Below: distance to the site's neighbours and change in volume per atom for 9 point defects in crystals that contain silicon, as calculated with MACE-MPA-0 in MACE 0.3.16.

| crystal | crystal structure | defect | mean distance to neighbours (Å) | change in volume (%) |
|---|---|---|---|---|
| WSi2 | I4/mmm | 25% Sn, +2% biaxial strain in the (001) plane | 2.7326 | 5.88 |
| PtSi | Pnma | 25% Zn | 2.6837 | 0.07 |
| CaAl2Si2 | P-3m1 | 8.33% Ga | 2.5295 | 0.01 |
| Si3Ge | P3m1 | Ga-doped, cell of 36 atoms | 2.4104 | 0.20 |
| CoNiSi4 | R-3m | 4.17% Al | 2.4001 | 0.38 |
| SiC | Cm | 8.33% Sb | 2.1477 | 4.27 |
| SiO2 | I-42d | 12.5% Bi | 2.1340 | 5.96 |
| Si2GeSnC2 | P3m1 | 12.5% As | 2.0159 | −2.68 |
| ZnSiO3 | R32 | 25% Al | 1.9421 | 1.80 |

The distance to the site's neighbours was largest for WSi2 with 25% Sn (2.7326 Å) and smallest for ZnSiO3 with 25% Al (1.9421 Å). No clear tendency linked the distance to the site's neighbours to the change in volume per atom among these crystals. WSi2 with 25% Sn and SiO2 with 12.5% Bi had nearly the same change in volume per atom (5.88 % and 5.96 %) but clearly different values of distance to the site's neighbours (2.7326 Å and 2.1340 Å).